## Calculated mean nearest-neighbour distance and surface energy for films with (001) faces

The table lists mean nearest-neighbour distance and surface energy for 19 films with (001) faces, all calculated at the LDA level with VASP 6.6.1.

| crystal | crystal structure | film | mean nearest-neighbour distance (Å) | surface energy (J/m²) |
|---|---|---|---|---|
| NiGe(001) | Pnma | 8.5 Å | 2.31 | 1.79 |
| ZnSnO3(001) | C2/m | 17.4 Å | 1.93 | 0.86 |
| LiBeAs(001) | P4/nmm | 18.2 Å | 2.41 | 0.42 |
| Cu(001) | fcc | 5.4 Å | 2.46 | 1.97 |
| LiF(001) | rock salt | 9.8 Å | 1.94 | 0.49 |
| HfC(001) | rock salt | 6.9 Å | 2.24 | 2.15 |
| CdO(001) | rock salt | 7.0 Å | 2.32 | 0.82 |
| GdN(001) | rock salt | 7.3 Å | 2.36 | 1.14 |
| TiO2(001) | P4_2/mnm | 8.8 Å | 1.80 | 1.52 |
| VO2(001) | rutile | 4.1 Å | 1.80 | 1.91 |
| Ta2O5(001) | C2/m | 13.8 Å | 1.89 | 1.06 |
| ScTaO4(001) | P2/c | 5.1 Å | 1.89 | 1.56 |
| Pt(001) | fcc | 11.7 Å | 2.73 | 2.43 |
| SiO2(001) | P4_12_12 | 6.9 Å | 1.58 | 2.28 |
| MgSe(001) | rock salt | 10.9 Å | 2.65 | 0.46 |
| RuP4(001) | P-1 | 4.6 Å | 2.22 | 1.74 |
| Ag(001) | fcc | 12.0 Å | 2.81 | 1.28 |
| PbS(001) | rock salt | 14.6 Å | 2.80 | 0.34 |
| TiAl2(001) | I4_1/amd | 17.9 Å | 2.69 | 1.82 |

At 2.81 Å, the mean nearest-neighbour distance of Ag(001) is the largest in the set, while SiO2(001) sits at the bottom with 1.58 Å. For these entries, surface energy and mean nearest-neighbour distance appear unrelated.